# Calculated maximum shift of a host atom and defect formation energy of lithium interstitials

The table below lists the maximum shift of a host atom and defect formation energy of 12 lithium interstitials, as calculated with SevenNet-0 in SevenNet.

| crystal | crystal structure | defect | max. shift of a host atom (Å) | defect formation energy (eV) |
|---|---|---|---|---|
| SiGeN2O | P2_1 | Li interstitial, cell of 31 atoms | 0.231 | -1.15 |
| AlGa2InO6 | R3 | Li interstitial, cell of 41 atoms | 0.279 | -0.60 |
| ZnSb2O4 | P4_2/mbc | Li interstitial, cell of 29 atoms | 0.762 | -0.88 |
| GeC7 | P-43m | Li interstitial, cell of 33 atoms | 0.177 | 4.51 |
| Ti2AlCuO6 | R3 | Li interstitial, cell of 41 atoms | 0.389 | -0.46 |
| SiC | zinc blende | Li interstitial, cell of 33 atoms | 0.101 | 1.35 |
| YScAl4N6 | Cm | Li interstitial, cell of 37 atoms | 0.209 | 1.31 |
| In2AsP | R3m | Li interstitial, cell of 29 atoms | 0.065 | -0.76 |
| NaCrSe2 | R-3m | Li interstitial, cell of 29 atoms | 0.390 | -0.47 |
| Ge | P6_3/mmc | Li interstitial, cell of 33 atoms | 0.049 | -0.49 |
| ScInSiGeO7 | P1 | Li interstitial, cell of 34 atoms | 0.636 | -1.26 |
| GaCuSiSe4 | I-4 | Li interstitial, cell of 36 atoms | 0.167 | -1.67 |

Of all the entries, the Li interstitial in GeC7 shows the highest defect formation energy (4.51 eV) and the Li interstitial in GaCuSiSe4 the lowest (-1.67 eV). Knowing the defect formation energy of a crystal in the table gives little indication of its maximum shift of a host atom.

Each defect is taken to be neutral, and its energy is for atoms exchanged with the pure elements.